## Basal-plane Drude plasma energy, elastic constant C11 and c-axis product of resistivity and mean free path in crystals that contain indium

The following table contains the basal-plane Drude plasma energy, elastic constant C11 and c-axis product of resistivity and mean free path of 7 crystals that contain indium. None of the values are measured. They were obtained from calculations with PBEsol in the unnamed code.

```
crystal    structure  basal-plane Drude plasma energy (eV)  C11 (GPa)  c-axis product of resistivity and mean free path (×10⁻¹⁶ Ω m²)
InAu2         I4/mcm                                 5.998        170                                                           10.34
In2AuPd2        P3m1                                 7.064        168                                                           17.05
InAuPd2         P3m1                                 5.563        151                                                           14.44
In2CuAg        P-3m1                                 8.738         83                                                            8.85
In2Au2Sn       P-3m1                                 7.915         83                                                           11.31
InAuSn2       P4/mmm                                 8.650         74                                                            8.73
SrMg2InSn       I4mm                                 4.566         71                                                           48.56
```

The highest elastic constant C11 in the table belongs to InAu2 (170 GPa), while SrMg2InSn has the lowest (71 GPa). For the crystals listed, the basal-plane Drude plasma energy and the elastic constant C11 appear to vary independently of each other. If the table is divided into the 3 crystals that contain tin and the others, the mean elastic constant C11 of the two groups is 76 GPa and 143 GPa respectively.